### Calculated bulk modulus, Young's modulus and density of crystals that contain oxygen

The table lists 6 crystals that contain oxygen with their bulk modulus, Young's modulus and density. All values were calculated with PBEsol in VASP.

| crystal | bulk modulus (GPa) | Young's modulus (GPa) | density (g/cm³) |
|---|---|---|---|
| ZrSO (P2_13) | 143.85 | 145.42 | 5.049 |
| Zn4SeO3 (P-43m) | 114.01 | 91.86 | 5.748 |
| YCuTeO (Pmm2) | 79.15 | 81.57 | 6.041 |
| SnTeO4 (Cmmm) | 171.57 | 175.36 | 6.437 |
| Ba2ZrNbO6 (Fm-3m) | 173.89 | 240.34 | 6.515 |
| RbHf2GaO6 (P4/mmm) | 154.84 | 209.64 | 7.042 |

- Crystals with a higher density mostly have a higher Young's modulus as well. There are exceptions.
- ZrSO and YCuTeO are a counterexample. With 6.041 g/cm³ against 5.049 g/cm³, YCuTeO has the higher density. But its Young's modulus is lower: 81.57 GPa, against 145.42 GPa for ZrSO.
- Compare SnTeO4 with Ba2ZrNbO6. Their density is close, 6.437 g/cm³ and 6.515 g/cm³. But the Young's modulus is 175.36 GPa for SnTeO4 and 240.34 GPa for Ba2ZrNbO6.